# A table of formation energy and volume per atom for crystals that contain palladium

For this exercise we took 17 crystals that contain palladium and calculated their formation energy and volume per atom with PET-MAD-S 1.6, using UPET 0.3.1. The results are in the table. Unlike the other columns, the mean atomic mass needed no calculation. We worked it out from the formula.

```
crystal             mean atomic mass (u)  formation energy (eV/atom)  volume per atom (Å³)
ZnPd (P4/mmm)                         86                     -0.6025                 13.94
PdPt (P4/mmm)                        151                     -0.0491                 15.13
Pd2SiGe (Pmc2_1)                      78                     -0.4454                 15.49
Al3Pd2 (P-3m1)                        59                     -0.7891                 15.92
Ti3Pd2 (I4/mmm)                       71                     -0.4385                 16.03
Ag2Pd (Immm)                         107                     -0.0467                 16.51
LiMgPdSn (F-43m)                      64                     -0.6028                 16.83
InAuPdPt (Pmm2)                      153                     -0.3652                 16.91
Au3Pd (Cu3Au type)                   174                     -0.0819                 17.08
Au3Pd (Pmm2)                         174                     -0.0367                 17.13
CuAuPd2Sn2 (P-3m1)                   118                     -0.2106                 17.20
GaPd2Sb (Pmn2_1)                     101                     -0.5154                 17.93
LaGa2Pd2 (P4/nmm)                     98                     -0.8922                 19.59
YAlPd (P-62m)                         74                     -0.9224                 20.06
Cs2PdPt2S4 (C2/m)                     99                     -0.9252                 27.41
K2PdAs2 (Cmcm)                        67                     -0.6302                 28.24
K2PdCl4 (P4/mmm)                      47                     -1.6367                 29.10
```

Looking down the formation energy column, we found the largest value for Au3Pd (Pmm2) (-0.0367 eV/atom) and the smallest for K2PdCl4 (-1.6367 eV/atom). Next we compared the mean atomic mass with the formation energy. Crystals with a higher mean atomic mass mostly had a higher formation energy as well, though not in every case. Not all crystals followed this. Compared with Ti3Pd2, Cs2PdPt2S4 had a higher mean atomic mass, 99 u against 71 u, and still a lower formation energy, -0.9252 eV/atom against -0.4385 eV/atom. A second case that broke the pattern involved InAuPdPt and Ag2Pd. For InAuPdPt we obtained a mean atomic mass of 153 u and a formation energy of -0.3652 eV/atom, and for Ag2Pd a mean atomic mass of 107 u and a formation energy of -0.0467 eV/atom. So InAuPdPt had the higher mean atomic mass, but its formation energy was lower. It was also useful to average by group. For the 4 crystals that contain gold, the mean formation energy came to -0.1736 eV/atom, compared with -0.6536 eV/atom for the remaining crystals.

A calculation of this kind could not tell us whether all of these crystals can be made. Several of them exist only on paper.